The table lists outward shift of the neighbours, maximum shift of a host atom and density of states near the Fermi level for 16 zirconium vacancies. We compute every value with PBE, running Quantum ESPRESSO.

```json
[
  {"crystal": "ZrHfCN", "crystal structure": "R3m", "defect": "Zr vacancy, cell of 27 atoms", "mean outward shift of neighbours (Å)": 0.111, "max. shift of a host atom (Å)": 0.1, "DOS within 0.4 eV of the Fermi level (states/eV per atom)": 0.17},
  {"crystal": "ZrHf2CN2", "crystal structure": "I4/mmm", "defect": "Zr vacancy, cell of 29 atoms", "mean outward shift of neighbours (Å)": 0.061, "max. shift of a host atom (Å)": 0.1, "DOS within 0.4 eV of the Fermi level (states/eV per atom)": 0.25},
  {"crystal": "Zr4HfN5", "crystal structure": "C2/m", "defect": "Zr vacancy (site 1 of 2), cell of 29 atoms", "mean outward shift of neighbours (Å)": 0.090, "max. shift of a host atom (Å)": 0.1, "DOS within 0.4 eV of the Fermi level (states/eV per atom)": 0.26},
  {"crystal": "ZrHfN2", "crystal structure": "P-6m2", "defect": "Zr vacancy, cell of 35 atoms", "mean outward shift of neighbours (Å)": 0.097, "max. shift of a host atom (Å)": 0.1, "DOS within 0.4 eV of the Fermi level (states/eV per atom)": 0.26},
  {"crystal": "ZrTaC2", "crystal structure": "P4/mmm", "defect": "Zr vacancy, cell of 31 atoms", "mean outward shift of neighbours (Å)": 0.028, "max. shift of a host atom (Å)": 0.0, "DOS within 0.4 eV of the Fermi level (states/eV per atom)": 0.27},
  {"crystal": "Zr2CN", "crystal structure": "P-3m1", "defect": "Zr vacancy (next to 6 C), cell of 35 atoms", "mean outward shift of neighbours (Å)": 0.126, "max. shift of a host atom (Å)": 0.1, "DOS within 0.4 eV of the Fermi level (states/eV per atom)": 0.30},
  {"crystal": "ZrHfC2", "crystal structure": "R-3m", "defect": "Zr vacancy, cell of 27 atoms", "mean outward shift of neighbours (Å)": 0.110, "max. shift of a host atom (Å)": 0.1, "DOS within 0.4 eV of the Fermi level (states/eV per atom)": 0.30},
  {"crystal": "ZrHf3N4", "crystal structure": "Pm-3m", "defect": "Zr vacancy, cell of 31 atoms", "mean outward shift of neighbours (Å)": 0.035, "max. shift of a host atom (Å)": 0.1, "DOS within 0.4 eV of the Fermi level (states/eV per atom)": 0.31},
  {"crystal": "ZrAl3", "crystal structure": "I4/mmm", "defect": "Zr vacancy, cell of 35 atoms", "mean outward shift of neighbours (Å)": -0.053, "max. shift of a host atom (Å)": 0.2, "DOS within 0.4 eV of the Fermi level (states/eV per atom)": 0.38},
  {"crystal": "Zr3TiN4", "crystal structure": "Pm-3m", "defect": "Zr vacancy, cell of 31 atoms", "mean outward shift of neighbours (Å)": 0.039, "max. shift of a host atom (Å)": 0.1, "DOS within 0.4 eV of the Fermi level (states/eV per atom)": 0.38},
  {"crystal": "ZrAs", "crystal structure": "P6_3/mmc", "defect": "Zr vacancy, cell of 31 atoms", "mean outward shift of neighbours (Å)": -0.082, "max. shift of a host atom (Å)": 0.1, "DOS within 0.4 eV of the Fermi level (states/eV per atom)": 0.41},
  {"crystal": "ZrTiH2", "crystal structure": "P-4m2", "defect": "Zr vacancy, cell of 31 atoms", "mean outward shift of neighbours (Å)": -0.135, "max. shift of a host atom (Å)": 0.1, "DOS within 0.4 eV of the Fermi level (states/eV per atom)": 0.66},
  {"crystal": "Zr3O", "crystal structure": "R-3c", "defect": "Zr vacancy, cell of 31 atoms", "mean outward shift of neighbours (Å)": 0.056, "max. shift of a host atom (Å)": 0.1, "DOS within 0.4 eV of the Fermi level (states/eV per atom)": 0.72},
  {"crystal": "ZrW2", "crystal structure": "cubic Laves", "defect": "Zr vacancy, cell of 23 atoms", "mean outward shift of neighbours (Å)": -0.008, "max. shift of a host atom (Å)": 0.0, "DOS within 0.4 eV of the Fermi level (states/eV per atom)": 0.77},
  {"crystal": "ZrHf", "crystal structure": "WC type", "defect": "Zr vacancy, cell of 35 atoms", "mean outward shift of neighbours (Å)": -0.020, "max. shift of a host atom (Å)": 0.0, "DOS within 0.4 eV of the Fermi level (states/eV per atom)": 1.02},
  {"crystal": "ScZr", "crystal structure": "P3m1", "defect": "Zr vacancy (site 5 of 5), cell of 39 atoms", "mean outward shift of neighbours (Å)": -0.044, "max. shift of a host atom (Å)": 0.2, "DOS within 0.4 eV of the Fermi level (states/eV per atom)": 1.45}
]
```

The Zr vacancy in Zr2CN has the largest outward shift of the neighbours in the table, 0.126 Å, and the Zr vacancy in ZrTiH2 has the smallest, -0.135 Å. If we compare any two crystals, the one with the larger outward shift of the neighbours most often has the lower density of states near the Fermi level. Compare the Zr vacancy in Zr2CN with the Zr vacancy in ZrHf2CN2. With 0.126 Å against 0.061 Å, the Zr vacancy in Zr2CN has the larger outward shift of the neighbours, yet its density of states near the Fermi level of 0.30 states/eV per atom comes out higher than the 0.25 states/eV per atom we find for the Zr vacancy in ZrHf2CN2. We get a mean outward shift of the neighbours of 0.080 Å for the 7 crystals that contain nitrogen and -0.016 Å for all the others.